The table lists the shear modulus, mean nearest-neighbour distance and longitudinal speed of sound of 7 crystals that contain lithium, calculated with PBEsol in SIESTA.

| crystal | shear modulus (GPa) | mean nearest-neighbour distance (Å) | longitudinal speed of sound (km/s) |
|---|---|---|---|
| LiPb (CsCl type) | 13 | 3.05 | 2.570 |
| Li4Mg3Bi (Im-3m) | 22 | 2.97 | 4.275 |
| LiMgBi (half-Heusler) | 22 | 2.94 | 3.444 |
| CaLi4CdSi2 (R-3m) | 18 | 2.69 | 4.791 |
| LiCuAg (Imma) | 36 | 2.63 | 4.507 |
| NaLi4Ag3S4 (P-43m) | 19 | 2.57 | 4.537 |
| Li2TaSbO6 (R3) | 100 | 1.97 | 6.433 |

The mean nearest-neighbour distance ranges from 1.97 Å for Li2TaSbO6 to 3.05 Å for LiPb. Where the mean nearest-neighbour distance is larger, the longitudinal speed of sound tends to be lower. Compare Li4Mg3Bi and LiMgBi: the mean nearest-neighbour distance is 2.97 Å against 2.94 Å, so larger for Li4Mg3Bi, but the longitudinal speed of sound of Li4Mg3Bi, 4.275 km/s, is higher than the 3.444 km/s of LiMgBi.